## Computed change in volume per atom, density of states near the Fermi level, distance to the site's neighbours and maximum atomic spin moment for a set of chromium-doped crystals

The table below lists the change in volume per atom, density of states near the Fermi level, distance to the site's neighbours and maximum atomic spin moment of 11 chromium-doped crystals, all calculated with r2SCAN in the unnamed code.

```json
[
  {"crystal": "TaNbC2", "crystal structure": "C2/m", "defect": "Cr-doped, cell of 32 atoms", "change in volume (%)": -0.8, "DOS within 0.4 eV of the Fermi level (states/eV per atom)": 0.3, "mean distance to neighbours (Å)": 2.196, "max. spin moment of an atom (μB)": 2.244},
  {"crystal": "NbC", "crystal structure": "rock salt", "defect": "Cr-doped, cell of 32 atoms", "change in volume (%)": -0.9, "DOS within 0.4 eV of the Fermi level (states/eV per atom)": 0.4, "mean distance to neighbours (Å)": 2.194, "max. spin moment of an atom (μB)": 2.333},
  {"crystal": "VO2", "crystal structure": "Pnma", "defect": "Cr-doped, cell of 24 atoms", "change in volume (%)": -0.1, "DOS within 0.4 eV of the Fermi level (states/eV per atom)": 0.3, "mean distance to neighbours (Å)": 1.951, "max. spin moment of an atom (μB)": 2.439},
  {"crystal": "HfNb3Mo2N6", "crystal structure": "P3m1", "defect": "Cr-doped, cell of 48 atoms", "change in volume (%)": 0.0, "DOS within 0.4 eV of the Fermi level (states/eV per atom)": 0.3, "mean distance to neighbours (Å)": 2.235, "max. spin moment of an atom (μB)": 2.512},
  {"crystal": "Ni", "crystal structure": "fcc", "defect": "Cr-doped, cell of 27 atoms", "change in volume (%)": 1.0, "DOS within 0.4 eV of the Fermi level (states/eV per atom)": 1.2, "mean distance to neighbours (Å)": 2.470, "max. spin moment of an atom (μB)": 2.608},
  {"crystal": "MoN", "crystal structure": "WC type", "defect": "Cr-doped, cell of 36 atoms", "change in volume (%)": -0.5, "DOS within 0.4 eV of the Fermi level (states/eV per atom)": 0.5, "mean distance to neighbours (Å)": 2.202, "max. spin moment of an atom (μB)": 2.720},
  {"crystal": "Al3FeCo4", "crystal structure": "Im-3m", "defect": "Cr-doped, cell of 32 atoms", "change in volume (%)": 0.0, "DOS within 0.4 eV of the Fermi level (states/eV per atom)": 0.4, "mean distance to neighbours (Å)": 2.456, "max. spin moment of an atom (μB)": 2.885},
  {"crystal": "FeCo2Si", "crystal structure": "Heusler", "defect": "Cr-doped, cell of 32 atoms", "change in volume (%)": -0.1, "DOS within 0.4 eV of the Fermi level (states/eV per atom)": 0.2, "mean distance to neighbours (Å)": 2.466, "max. spin moment of an atom (μB)": 3.099},
  {"crystal": "Fe2Co3Ge", "crystal structure": "P-3m1", "defect": "Cr-doped, cell of 36 atoms", "change in volume (%)": 0.0, "DOS within 0.4 eV of the Fermi level (states/eV per atom)": 0.3, "mean distance to neighbours (Å)": 2.525, "max. spin moment of an atom (μB)": 3.165},
  {"crystal": "Cu", "crystal structure": "fcc", "defect": "Cr-doped, cell of 27 atoms", "change in volume (%)": 1.3, "DOS within 0.4 eV of the Fermi level (states/eV per atom)": 0.3, "mean distance to neighbours (Å)": 2.561, "max. spin moment of an atom (μB)": 3.488},
  {"crystal": "MnPd", "crystal structure": "CsCl type", "defect": "Cr-doped, cell of 32 atoms", "change in volume (%)": 0.0, "DOS within 0.4 eV of the Fermi level (states/eV per atom)": 0.5, "mean distance to neighbours (Å)": 2.711, "max. spin moment of an atom (μB)": 4.283}
]
```

Of all the crystals in the table, Cr-doped MnPd has the largest maximum atomic spin moment, at 4.283 μB, and Cr-doped TaNbC2 the smallest maximum atomic spin moment, at 2.244 μB. Crystals with a larger maximum atomic spin moment tend to have a larger distance to the site's neighbours as well, although the trend is not strict.

One exception is worth pointing out: Cr-doped VO2 has a larger maximum atomic spin moment than Cr-doped TaNbC2 (2.439 μB against 2.244 μB), but its distance to the site's neighbours is smaller, 1.951 Å compared with 2.196 Å. Cr-doped Al3FeCo4 and Cr-doped Ni likewise do not follow this pattern. With 2.885 μB, Cr-doped Al3FeCo4 has a larger maximum atomic spin moment than Cr-doped Ni, which has 2.608 μB, but the distance to the site's neighbours of Cr-doped Al3FeCo4 (2.456 Å) is smaller than that of Cr-doped Ni (2.470 Å). The 3 crystals that contain niobium have a mean maximum atomic spin moment of 2.363 μB, while the rest average 3.086 μB.